### Minimum optical phonon frequency, bulk modulus, maximum zone-centre phonon frequency without LO shift and effective hole mass across a set of crystals of three elements

This section collects the minimum optical phonon frequency, bulk modulus, maximum zone-centre phonon frequency without LO shift and effective hole mass of 10 crystals of three elements. Every value was obtained from AM05 calculations carried out in VASP.

```
crystal      structure  min. optical phonon at Γ (cm⁻¹)  bulk modulus (GPa)  max. phonon at Γ, no LO shift (cm⁻¹)  hole mass (mₑ)
KLi2Sb         Heusler                           120.97               25.07                                246.22           0.229
ScH2F           P4/mmm                          -334.63               55.75                               1436.08           0.643
SrMgS2          P4/mmm                           -93.56               58.64                                300.33           0.446
Al3SbAs2         I-4m2                            69.24               63.40                                363.94           0.207
Be4Se3O          P-43m                           144.56               95.33                                644.20           0.463
SrMgO2          P4/mmm                          -235.32              108.56                                475.99           1.038
Sr2SiO4         I4/mmm                           144.03              133.08                                606.50           1.149
ZrPdGe    half-Heusler                           187.96              143.91                                219.31           0.522
TiPdGe    half-Heusler                           207.48              148.86                                249.30           0.835
HfGeO4           I-4m2                           145.74              189.30                                733.90           3.711
```

The two ends of the range in effective hole mass are marked by HfGeO4, with 3.711 mₑ, and by Al3SbAs2, with 0.207 mₑ. The bulk modulus and the effective hole mass broadly rise together. Where the bulk modulus is higher, the effective hole mass is usually larger too. Comparing Al3SbAs2 with ScH2F shows a departure from the tendency: Al3SbAs2 has the higher bulk modulus (63.40 GPa versus 55.75 GPa) but the smaller effective hole mass (0.207 mₑ versus 0.643 mₑ). Averaged over the 4 crystals that contain oxygen, the effective hole mass is 1.590 mₑ, compared with 0.480 mₑ for the others. Negative entries in the phonon frequencies listed here should be read as imaginary frequencies, and their presence means that the structure is not stable in the form considered.